### Density of states near the Fermi level and maximum shift of a host atom computed for point defects in crystals that contain copper

The table lists the density of states near the Fermi level and maximum shift of a host atom of 11 point defects in crystals that contain copper, as calculated with r2SCAN in the unnamed plane-wave code.

| crystal | crystal structure | defect | DOS within 0.4 eV of the Fermi level (states/eV per atom) | max. shift of a host atom (Å) |
|---|---|---|---|---|
| BaCuAs | P6_3/mmc | F interstitial, cell of 25 atoms | 0.186 | 0.35 |
| In3Cu8Sn | R3m | N interstitial, cell of 37 atoms | 0.246 | 0.39 |
| Al3Cu | C2/m | Cu-on-Al antisite (next to 9 Al and 3 Cu), cell of 48 atoms | 0.327 | 0.14 |
| Cu6RhIr | P-6m2 | Rh-on-Cu antisite (site 1 of 2), cell of 24 atoms | 0.841 | 0.04 |
| ZnCuS2 | P-4m2 | Zn vacancy, cell of 31 atoms | 0.636 | 0.09 |
| Cu6SnO8 | Fm-3m | O interstitial, cell of 31 atoms | 0.528 | 0.27 |
| ThCu2H2 | P6/mmm | Cu vacancy, cell of 29 atoms | 0.416 | 0.29 |
| CuAg11Sn4 | Fmm2 | Sn vacancy (site 1 of 2), cell of 31 atoms | 0.264 | 0.11 |
| TaAlCu | Amm2 | Al vacancy (next to 2 Al, 4 Cu and 6 Ta), cell of 35 atoms | 0.633 | 0.15 |
| GaCu6Sn | P-6m2 | Ga-on-Cu antisite (site 1 of 2), cell of 24 atoms | 0.259 | 0.10 |
| CuAsS | Pnma | S interstitial, cell of 25 atoms | 0.062 | 1.06 |

Among the crystals listed, the maximum shift of a host atom is largest for the S interstitial in CuAsS at 1.06 Å and smallest for the Rh-on-Cu antisite in Cu6RhIr at 0.04 Å. A tendency is seen for the maximum shift of a host atom to be smaller in crystals whose density of states near the Fermi level is higher. This does not hold for the O interstitial in Cu6SnO8 and the Ga-on-Cu antisite in GaCu6Sn. The density of states near the Fermi level of the O interstitial in Cu6SnO8 is higher, 0.528 states/eV per atom against 0.259 states/eV per atom, while its maximum shift of a host atom is larger, 0.27 Å against 0.10 Å. In addition, the Cu vacancy in ThCu2H2 deviates from the tendency when compared with the Sn vacancy in CuAg11Sn4. Its density of states near the Fermi level is higher (0.416 states/eV per atom compared with 0.264 states/eV per atom), whereas its maximum shift of a host atom is larger than that of the Sn vacancy in CuAg11Sn4 (0.29 Å compared with 0.11 Å).